### Density and mean nearest-neighbour distance for a set of crystals that contain oxygen

Calculations with PET-OMAD-S in UPET 0.3.1 have given us the density and mean nearest-neighbour distance of 7 crystals that contain oxygen, which are set out in the table below. The mean atomic mass depends only on the formula, so it is not an outcome of the calculations.

```
crystal	structure	mean atomic mass (u)	density (g/cm³)	mean nearest-neighbour distance (Å)
CsRe2BiO8	P-3m1	70.2	5.3	1.94
Sr2NbBiO6	P4/mmm	57.3	6.4	2.21
BiPO4	I4_1/amd	50.7	6.4	1.70
SnO2	P6_422	50.2	3.7	1.93
LiTaO3	P4/mbm	47.2	6.9	2.05
Na6S5O	P31m	26.2	2.1	2.27
SiO2	C222_1	20.0	2.2	1.62
```

We see no clear relation between the mean nearest-neighbour distance and the mean atomic mass in this table. The largest mean nearest-neighbour distance in the table belongs to Na6S5O (2.27 Å), and the smallest to SiO2 (1.62 Å).